# Computed band gap, formation energy and volume per atom for crystals that contain hafnium

Here we report calculated band gap, formation energy and volume per atom for 11 crystals that contain hafnium. All values come from revPBE calculations run in VASP.

\begin{tabular}{lrrrr}
\hline
crystal & structure & band gap (eV) & formation energy (eV/atom) & volume per atom (Å³) \\
\hline
HfAlWC & P-6m2 & 0.000 & -0.389 & 14.950 \\
ZrHf3N4 & Pm-3m & 0.000 & -1.592 & 11.917 \\
HfAl2W3C2 & P3m1 & 0.000 & -0.206 & 14.182 \\
HfRuP & P-62m & 0.000 & -1.044 & 15.210 \\
Hf2Si2PCl & P4mm & 0.000 & -0.743 & 17.422 \\
Hf2TaWN2 & P4mm & 0.000 & -0.342 & 14.710 \\
KHf2BiO6 & Amm2 & 3.477 & -2.552 & 14.683 \\
KLaHf2O6 & Amm2 & 3.567 & -3.146 & 14.375 \\
Sr2HfGeO6 & Fm-3m & 4.016 & -2.652 & 12.893 \\
HfO2 & P2\_1/c & 4.080 & -3.389 & 11.858 \\
HfO2 & Pca2\_1 & 4.388 & -3.356 & 11.447 \\
\hline
\end{tabular}

At the top end of the formation energy values sits HfAl2W3C2 with -0.206 eV/atom. At the bottom end is HfO2 (P2_1/c) with -3.389 eV/atom. Crystals with a higher formation energy tend to have a smaller band gap, though not necessarily without exceptions. Sr2HfGeO6 and KLaHf2O6 run against this pattern. Sr2HfGeO6 has the higher formation energy (-2.652 eV/atom vs. -3.146 eV/atom), and still its band gap, 4.016 eV, is larger than the 3.567 eV found for KLaHf2O6. The mean formation energy is -3.019 eV/atom among the 5 entries that contain oxygen and -0.719 eV/atom among those that do not. Band gaps calculated with revPBE are usually smaller than measured ones.